Calculated defect formation energy and maximum shift of a host atom of point defects in crystals that contain oxygen

This table gives defect formation energy and maximum shift of a host atom for 10 point defects in crystals that contain oxygen. None of these values are measured. They come from PBEsol calculations carried out in the unnamed code.

```
crystal    crystal structure                                               defect  defect formation energy (eV)  max. shift of a host atom (Å)
Si3GeO8                 P2/m           Si vacancy (site 2 of 2), cell of 47 atoms                         14.33                            0.2
Hf2WMoO10                 Cm           Hf vacancy (site 1 of 2), cell of 27 atoms                         13.58                            1.2
GeSn3O8                 C2/m           Sn vacancy (site 2 of 2), cell of 35 atoms                         11.99                            0.2
TaAlO4                  Pbcn  O vacancy (next to 2 Al and 1 Ta), cell of 47 atoms                          6.80                            0.1
AlGaO3                    Cm           O vacancy (next to 3 Al), cell of 29 atoms                          6.50                            0.2
CaCdSi2O6               C2/c                  Cd-on-Ca antisite, cell of 40 atoms                          4.60                            0.1
Zn2SiO4                I-42d                    Si interstitial, cell of 29 atoms                          4.02                            1.3
AlGa3O6                   Cm                  Ga-on-Al antisite, cell of 40 atoms                          2.87                            0.1
HfTiO4                Pmc2_1                    Hf interstitial, cell of 25 atoms                          1.06                            0.8
LaInO                 P4/nmm                     H interstitial, cell of 25 atoms                         -0.14                            0.3
```

The defect formation energy ranges from -0.14 eV for the H interstitial in LaInO to 14.33 eV for the Si vacancy in Si3GeO8. Knowing the defect formation energy of a crystal in this table tells you little about its maximum shift of a host atom.